### Crystals of three elements: calculated mean nearest-neighbour distances

In a series of VASP 6.6.1 calculations with rSCAN, the mean nearest-neighbour distances were determined for 14 crystals of three elements, and the table summarizes the outcome. The mean atomic mass is included for comparison. It follows from the formula and is not an outcome of the calculations.

```
crystal	structure	mean atomic mass (u)	mean nearest-neighbour distance (Å)
FeSbO3	P4mm	45	1.954
Ga3AlAs4	P-43m	67	2.457
Ta3Si5C8	P-4	49	1.928
KLaTe2	R-3m	108	3.330
ZrTaC2	P4/mmm	74	2.276
In2CO3	P6_3/mcm	48	1.801
LaAgO3	cubic perovskite	59	2.195
LiHF2	R-3m	11	1.349
PdIrGe2	Pmc2_1	111	2.472
MgAl2O4	spinel	20	1.916
Mg3ZnO4	Pmmm	25	2.095
ReBiO4	Cmcm	77	1.997
AlInBi2	P-4m2	140	2.819
SrPd2As2	I4/mmm	90	2.712
```

A general tendency emerges from the data, in that a higher mean atomic mass is usually found in crystals with a larger mean nearest-neighbour distance. An exception to the trend appears when Mg3ZnO4 is compared with Ta3Si5C8. The mean nearest-neighbour distance of Mg3ZnO4, 2.095 Å, is larger than that of Ta3Si5C8, 1.928 Å, and still its mean atomic mass is lower, 25 u against 49 u. The calculated mean nearest-neighbour distance reaches its largest value for KLaTe2, namely 3.330 Å, and its smallest for LiHF2, namely 1.349 Å.